The table below lists the density, mean nearest-neighbour distance and density of states near the Fermi level of 17 crystals that contain manganese, calculated with PBEsol in VASP. The mean atomic mass is not a calculated result. It follows directly from the formula.

| crystal | structure | mean atomic mass (u) | density (g/cm³) | mean nearest-neighbour distance (Å) | DOS within 0.2 eV of the Fermi level (states/eV per atom) |
|---|---|---|---|---|---|
| MnAl3N | P4/mmm | 30.0 | 3.93 | 2.1373 | 0.5 |
| Y3MnO6 | P-62m | 41.8 | 4.17 | 2.0418 | 0.5 |
| MnInO3 | P6_3/mmc | 43.6 | 6.30 | 1.9751 | 0.2 |
| MnAl5Co2NiPt | Pm | 56.1 | 7.70 | 2.4726 | 0.5 |
| MnFeCoNi | Pmmm | 57.1 | 9.15 | 2.4425 | 1.4 |
| Mn2As | P4/nmm | 61.6 | 7.81 | 2.4049 | 0.6 |
| MnCrSbP | P3m1 | 64.9 | 6.90 | 2.4258 | 0.8 |
| MnCr3GaIn | P4mm | 65.9 | 8.48 | 2.4606 | 0.8 |
| V3Mn3Sn2 | Amm2 | 69.4 | 8.14 | 2.4302 | 0.9 |
| MnNi2Pd | R3m | 69.7 | 9.84 | 2.4783 | 1.7 |
| Mn3Cu3Sb2As | P3m1 | 74.9 | 7.27 | 2.5137 | 0.5 |
| MnGaRh2 | Heusler | 82.6 | 10.31 | 2.5854 | 0.6 |
| MnFe2Co5Pt2 | P4mm | 85.1 | 12.04 | 2.4350 | 1.0 |
| Mn3Co2PtSb3 | P3m1 | 93.7 | 9.25 | 2.4740 | 0.4 |
| MnCo2Pb | Heusler | 95.0 | 11.65 | 2.6009 | 0.4 |
| Mn2Pd5Pt | P4/mmm | 104.6 | 12.15 | 2.7212 | 1.1 |
| MnCdTe2 | P-3m1 | 105.6 | 6.96 | 2.8923 | 0.4 |

As a general tendency, a higher mean atomic mass goes with a larger mean nearest-neighbour distance in this table. Against the tendency, V3Mn3Sn2 shows a higher mean atomic mass than MnAl5Co2NiPt (69.4 u vs. 56.1 u), while its mean nearest-neighbour distance is smaller (2.4302 Å vs. 2.4726 Å). Another departure from the trend involves MnFe2Co5Pt2 and MnNi2Pd. Although the mean atomic mass of MnFe2Co5Pt2 is higher (85.1 u versus 69.7 u), its mean nearest-neighbour distance of 2.4350 Å is smaller than the value of 2.4783 Å for MnNi2Pd. The largest mean nearest-neighbour distance in the table belongs to MnCdTe2 (2.8923 Å), the smallest to MnInO3 (1.9751 Å).